# Crystals of space group F-43m that contain palladium: Fermi velocity and density of states near the Fermi level

This table covers 8 crystals of space group F-43m that contain palladium. Their Fermi velocity and density of states near the Fermi level were calculated in FLEUR at the LDA (VWN) level. Geometries were relaxed with PBEsol before the runs reported here. Unlike the other columns, the mean atomic mass follows directly from the formula.

| crystal | mean Fermi velocity (×10⁵ m/s) | DOS within 0.2 eV of the Fermi level (states/eV per atom) | mean atomic mass (u) |
|---|---|---|---|
| BaCdCuPd | 6.28 | 0.419 | 104.93 |
| CuAgPdSn | 10.20 | 0.325 | 99.14 |
| LaCdCuPd | 5.64 | 0.520 | 105.32 |
| SrCdCuPd | 8.46 | 0.378 | 92.50 |
| LiMgPdSn | 9.77 | 0.270 | 64.09 |
| Li2PdSb | 8.12 | 0.310 | 60.52 |
| Li2InPd | 8.80 | 0.371 | 58.78 |
| NiCuPdSn | 7.16 | 0.490 | 86.84 |

The highest density of states near the Fermi level in the table belongs to LaCdCuPd (0.520 states/eV per atom), the lowest to LiMgPdSn (0.270 states/eV per atom). On the whole, entries whose density of states near the Fermi level is higher show a lower Fermi velocity.

Despite a density of states near the Fermi level of 0.371 states/eV per atom, higher than the 0.310 states/eV per atom of Li2PdSb, Li2InPd has a Fermi velocity of 8.80 ×10⁵ m/s, which is higher than the 8.12 ×10⁵ m/s of Li2PdSb. Averaged over the 3 entries that contain lithium, the density of states near the Fermi level is 0.317 states/eV per atom. For the rest it is 0.426 states/eV per atom.